# Effective electron mass, mean nearest-neighbour distance and transverse speed of sound for a set of crystals of two elements

We report here the effective electron mass, mean nearest-neighbour distance and transverse speed of sound of 8 crystals of two elements, each calculated with PBEsol+D3 in SIESTA.

| crystal | structure | electron mass (mₑ) | mean nearest-neighbour distance (Å) | transverse speed of sound (km/s) |
|---|---|---|---|---|
| AlN | wurtzite | 0.36 | 1.888 | 6.0 |
| AlN | NiAs type | 0.44 | 2.038 | 6.9 |
| ZnS | zinc blende | 0.17 | 2.316 | 3.0 |
| GaP | zinc blende | 0.31 | 2.358 | 3.5 |
| NaH | rock salt | 0.45 | 2.367 | 3.7 |
| GaAs | zinc blende | 0.03 | 2.452 | 2.8 |
| InP | zinc blende | 0.05 | 2.547 | 2.6 |
| KH | rock salt | 0.47 | 2.784 | 2.7 |

Across the table, transverse speed of sound and mean nearest-neighbour distance broadly move in opposite directions. One departure from this trend involves NaH and ZnS: although the transverse speed of sound of NaH is higher (3.7 km/s versus 3.0 km/s), its mean nearest-neighbour distance, 2.367 Å, is larger than that of ZnS, 2.316 Å.